Calculated maximum shift of a host atom, defect formation energy and outward shift of the neighbours of point defects in crystals that contain magnesium

Listed here are the maximum shift of a host atom, defect formation energy and outward shift of the neighbours of 8 point defects in crystals that contain magnesium, each value calculated with PET-OMat-S in UPET 0.3.1.

| crystal | crystal structure | defect | max. shift of a host atom (Å) | defect formation energy (eV) | mean outward shift of neighbours (Å) |
|---|---|---|---|---|---|
| MgZn2CdTe4 | P-4m2 | Mg vacancy, cell of 31 atoms | 0.16 | 3.2 | -0.156 |
| Mg2CdHgTe4 | Cm | Te vacancy (next to 2 Cd and 2 Mg), cell of 31 atoms | 0.93 | 2.8 | -0.121 |
| MgZn2 | cubic Laves | Mg vacancy, cell of 23 atoms | 0.11 | 0.9 | -0.023 |
| La3Mg3Ga2Tl | P3 | Ga-on-Mg antisite, cell of 27 atoms | 0.06 | -0.2 | -0.022 |
| MgCd2SeS2 | Cm | Mg vacancy, −2.4% biaxial strain in the (11-20) plane, cell of 23 atoms | 0.27 | 5.1 | -0.003 |
| LaMg2 | cubic Laves | La vacancy, cell of 23 atoms | 0.11 | 1.6 | 0.010 |
| Mg2Sn | antifluorite | Sn-on-Mg antisite, cell of 24 atoms | 0.06 | 0.7 | 0.061 |
| MgZnO2 | Cm | Mg vacancy (site 1 of 2), cell of 35 atoms | 0.45 | 7.9 | 0.263 |

In most pairs of crystals, the one with the larger maximum shift of a host atom also has the higher defect formation energy. I note the Te vacancy in Mg2CdHgTe4 and the Mg vacancy in MgCd2SeS2 as one departure from the rule. The maximum shift of a host atom of the Te vacancy in Mg2CdHgTe4 (0.93 Å) is larger than that of the Mg vacancy in MgCd2SeS2 (0.27 Å), and still its defect formation energy, 2.8 eV, is lower than 5.1 eV. The defect formation energy of the Mg vacancy in MgZnO2, 7.9 eV, is the highest in the table, and that of the Ga-on-Mg antisite in La3Mg3Ga2Tl, -0.2 eV, is the lowest.

For the neutral defects listed, the energies are relative to the pure elements, with which atoms are exchanged.